# Oxygen interstitials in crystals that contain phosphorus: defect formation energy and maximum shift of a host atom

For 13 oxygen interstitials in crystals that contain phosphorus, defect formation energy and maximum shift of a host atom were computed at the PBE level using VASP 6.6.1 and are summarized in the table.

```
crystal	crystal structure	defect	defect formation energy (eV)	max. shift of a host atom (Å)
Al5As3P2	R3m	O interstitial, cell of 41 atoms	-2.0	0.4
Ir2P	antifluorite	O interstitial, cell of 25 atoms	1.8	0.0
Ga4AsP3	P-43m	O interstitial, cell of 33 atoms	-1.3	0.5
GaAlP2	R3m	O interstitial, cell of 29 atoms	-1.9	0.4
Al2In3P5	R3m	O interstitial, cell of 31 atoms	-2.3	0.4
GaInSbP	P3m1	O interstitial, cell of 37 atoms	-2.4	0.5
B6P	R-3m	O interstitial, cell of 29 atoms	-0.6	0.4
ZnSnAsP	R3m	O interstitial, cell of 29 atoms	-1.7	0.5
Ga2PN	P3m1	O interstitial, −4.5% biaxial strain in the (0001) plane, cell of 37 atoms	-1.3	0.6
LiFeP	P4/nmm	O interstitial, cell of 25 atoms	0.2	0.9
In3AsP2	I-4m2	O interstitial, cell of 31 atoms	-1.4	0.6
AlGaIn2P4	P-42m	O interstitial, cell of 33 atoms	-2.1	0.5
LaZnPO	Pmmn	O interstitial, +0.5% biaxial strain in the (100) plane, cell of 33 atoms	-1.9	0.4
```

No clear relation between defect formation energy and maximum shift of a host atom is apparent in this set. Defects are treated in the neutral charge state. Formation energies are given relative to the pure elements as reservoirs.